## Calculated volume per atom and density of crystals that contain tantalum

This table holds calculated volume per atom and density of 10 crystals that contain tantalum. Method: SCAN, program: VASP. The mean atomic mass is not a calculated result. It follows from the formula.

| crystal | volume per atom (Å³) | mean atomic mass (u) | density (g/cm³) |
|---|---|---|---|
| TaWC2 (P4/mmm) | 10.63 | 97 | 15.2 |
| LaLuTa2O8 (P2) | 12.78 | 67 | 8.7 |
| Sr2ScTaO6 (Pmm2) | 13.33 | 50 | 6.2 |
| TiTa (P4/nmm) | 17.27 | 114 | 11.0 |
| Ta2Sb (P6_3/mmc) | 18.56 | 161 | 14.4 |
| Ta4NbVN6 (P3) | 10.97 | 79 | 12.0 |
| Ta3NbAs3P (C2) | 16.69 | 111 | 11.1 |
| Ta2NbMoO8 (P-1) | 11.80 | 57 | 8.0 |
| TaMoO4 (P2_1/c) | 11.32 | 57 | 8.3 |
| Ba2LaTaO6 (R-3) | 16.08 | 69 | 7.1 |

The density is highest for TaWC2, at 15.2 g/cm³, and lowest for Sr2ScTaO6, at 6.2 g/cm³. Crystals with a higher density mostly have a higher mean atomic mass as well. TaWC2 does not fit this trend. Its density is higher than that of TiTa (15.2 g/cm³ against 11.0 g/cm³), yet its mean atomic mass is lower (97 u against 114 u). The less dense crystal is TiTa, despite its heavier atoms. Its volume per atom of 17.27 Å³, against 10.63 Å³ for TaWC2, outweighs the extra mass. TaMoO4 and Ba2LaTaO6 likewise go against the tendency. The density of TaMoO4 is higher (8.3 g/cm³ against 7.1 g/cm³), and still its mean atomic mass is lower (57 u against 69 u). Ba2LaTaO6 has the heavier atoms, yet it is the less dense of the two. Its atoms take up more room, 16.08 Å³ per atom against 11.32 Å³ for TaMoO4, and this accounts for the difference. Among the 5 crystals that contain oxygen, the mean density is 7.7 g/cm³. Among the others it is 12.7 g/cm³. Some of these crystals exist only on paper. Calculations like these do not tell whether all of them can be made.